Crystals of space group Pm-3m that contain nitrogen: elastic constant C11 and shear modulus

For 8 crystals of space group Pm-3m that contain nitrogen, we calculated the elastic constant C11 and shear modulus with r2SCAN in VASP, and the results are collected in the table below. Mean atomic masses were taken from the formulas and are not results of the calculations.

```
crystal  mean atomic mass (u)  C11 (GPa)  shear modulus (GPa)
Mg3GaN                     31     147.38                60.56
Ti4CN3                     31     625.37               217.95
YIn3N4                     61     291.96               108.47
GaIn3N4                    59     299.19               112.24
Sr3SbN                     80     109.15                41.50
Zr4CN3                     52     536.38               166.62
AlIn3N4                    53     309.77               120.28
Hf4CN3                     96     597.30               185.76
```

Sorting the crystals by elastic constant C11 gives exactly the same order as sorting them by shear modulus. Among the crystals listed, the highest elastic constant C11 is found for Ti4CN3, at 625.37 GPa, while Sr3SbN has the lowest, at 109.15 GPa. The elastic constant C11 shows no steady trend down the group: Ti4CN3 625.37 GPa, Zr4CN3 536.38 GPa, Hf4CN3 597.30 GPa. Of the crystals in the table, 3 contain carbon. Their mean elastic constant C11 is 586.35 GPa, whereas that of the others is 231.49 GPa.